**Calculated band gaps of crystals that contain germanium**

Listed are 12 crystals that contain germanium together with their band gaps. The numbers come from calculations with HSE06, run in the unnamed code. The crystal structures were relaxed beforehand with PBEsol, a different method from the one used for the values here. The mean atomic mass column is derived from the formula and is not a computed property.

```
crystal,mean atomic mass (u),band gap (eV)
Mn3Ge2Sn (P6/mmm),71.5,0.0
Cd2Ge2Sb3P (C2),95.8,0.5
Si5Ge3Sn2 (Imm2),59.6,0.5
Sc2GeTe4 (I-4m2),96.1,0.7
TiMnRhGe (F-43m),69.6,1.1
MgGeAsN (P3m1),46.5,1.6
GeSe2 (Fdd2),76.9,2.4
Li2WGeO6 (P4/m),36.6,3.0
TiGeO4 (Pmmm),30.7,3.1
GeS2 (Fdd2),45.6,3.6
SiGeSnCO8 (Imm2),30.0,3.9
SiGe5N8 (Cc),35.9,4.2
```

The band gap spans a range from 0.0 eV for Mn3Ge2Sn up to 4.2 eV for SiGe5N8, which mark the smallest and largest values in the set. There is a general tendency for a higher mean atomic mass to go with a smaller band gap. Do not expect it to hold for every pair. The trend does not hold for Sc2GeTe4 compared with Mn3Ge2Sn. Although Sc2GeTe4 has the higher mean atomic mass, 96.1 u against 71.5 u, its band gap of 0.7 eV is larger than the 0.0 eV of Mn3Ge2Sn. Averaged over the 3 crystals that contain oxygen, the band gap is 3.3 eV, compared with 1.6 eV for the rest.